### Table of mean nearest-neighbour distance, surface energy and maximum atomic spin moment for films that contain tungsten

Listed below are the mean nearest-neighbour distance, surface energy and maximum atomic spin moment of 7 films that contain tungsten. All values were calculated with PBEsol using the unnamed plane-wave code.

```
crystal,crystal structure,film,mean nearest-neighbour distance (Å),surface energy (J/m²),max. spin moment of an atom (μB)
MnW(010),Cmm2,6.4 Å,2.50,3.200,1.78
VWO4(100),Cmmm,9.9 Å,1.88,1.281,0.98
MnCo2WP2(100),Pmn2_1,3.5 Å,2.30,2.523,2.82
NiWO4(010),P2/c,5.6 Å,1.81,1.055,1.53
CuWO4(010),P2/c,11.0 Å,1.85,0.887,0.64
Nb2VWO8(010),Cmm2,10.2 Å,1.93,1.027,1.49
CrW2MoN4(010),Cm,4.2 Å,2.01,2.474,0.85
```

A tendency is seen for the surface energy to be higher in crystals whose mean nearest-neighbour distance is larger. CuWO4(010) does not follow this tendency. Compared with NiWO4(010), it has the larger mean nearest-neighbour distance (1.85 Å against 1.81 Å), but the lower surface energy (0.887 J/m² against 1.055 J/m²). Crystals that contain oxygen, 4 in number, have a mean surface energy of 1.062 J/m². For the others the mean is 2.732 J/m². MnW(010) has the highest surface energy of the table, 3.200 J/m², and CuWO4(010) the lowest, 0.887 J/m².